The following values of mean nearest-neighbour distance, density and Poisson's ratio were calculated for 9 crystals of space group Cm with r2SCAN, using the unnamed plane-wave code.

```
crystal	mean nearest-neighbour distance (Å)	density (g/cm³)	Poisson's ratio
ZrHf2SnO8	2.0547	6.851	0.3841
Cu2GeSe3	2.3807	5.545	0.3757
CdCu2PbTeS3	2.4056	5.767	0.3547
ZnHg2Te2S	2.5248	7.030	0.3373
AlGaInN3	1.9405	5.719	0.2759
AlGaInP3	2.3916	3.824	0.2602
AlGaInAs3	2.4813	4.919	0.2574
AlGaInSb3	2.6878	5.145	0.2571
Si7Ge4Sn	2.3905	3.809	0.2110
```

As a rule, though with exceptions, the crystals with a higher density also have a higher Poisson's ratio. ZnHg2Te2S and Cu2GeSe3 run against this tendency: ZnHg2Te2S has the higher density (7.030 g/cm³ against 5.545 g/cm³), yet its Poisson's ratio is lower (0.3373 against 0.3757).

Although CdCu2PbTeS3 and AlGaInN3 differ little in density, with 5.767 g/cm³ and 5.719 g/cm³, the Poisson's ratio is 0.3547 for CdCu2PbTeS3 and 0.2759 for AlGaInN3. Down one group of the periodic table, the series AlGaInN3 0.2759, AlGaInP3 0.2602, AlGaInAs3 0.2574, AlGaInSb3 0.2571 shows a Poisson's ratio that falls step by step.

Whether every crystal listed here can be synthesized is not shown by calculations of this kind. Some are known only as hypothetical structures.